## Fermi velocity, bulk modulus and density of crystals of the CsCl type

The following table covers 8 crystals of the CsCl type. Their Fermi velocity, bulk modulus and density are not measured values but results of vdW-DF-cx calculations that I carried out with SIESTA.

| crystal | mean Fermi velocity (×10⁵ m/s) | bulk modulus (GPa) | density (g/cm³) |
|---|---|---|---|
| LuAu | 7.20 | 122.82 | 14.67 |
| ZrRh | 5.59 | 185.05 | 9.28 |
| PbSe | 4.63 | 55.69 | 8.98 |
| MnCo | 3.14 | 214.21 | 8.42 |
| VFe | 2.78 | 246.87 | 7.68 |
| VMn | 5.12 | 278.95 | 7.64 |
| TiCo | 3.20 | 184.69 | 6.93 |
| AlCo | 2.99 | 180.66 | 6.21 |

Where one crystal has a higher Fermi velocity than another, its density is in most cases higher too. VMn does not fit this tendency: its Fermi velocity is higher than that of MnCo (5.12 ×10⁵ m/s against 3.14 ×10⁵ m/s), yet its density is lower (7.64 g/cm³ against 8.42 g/cm³). At 14.67 g/cm³, the density of LuAu is the highest in the set. The lowest density belongs to AlCo, with 6.21 g/cm³.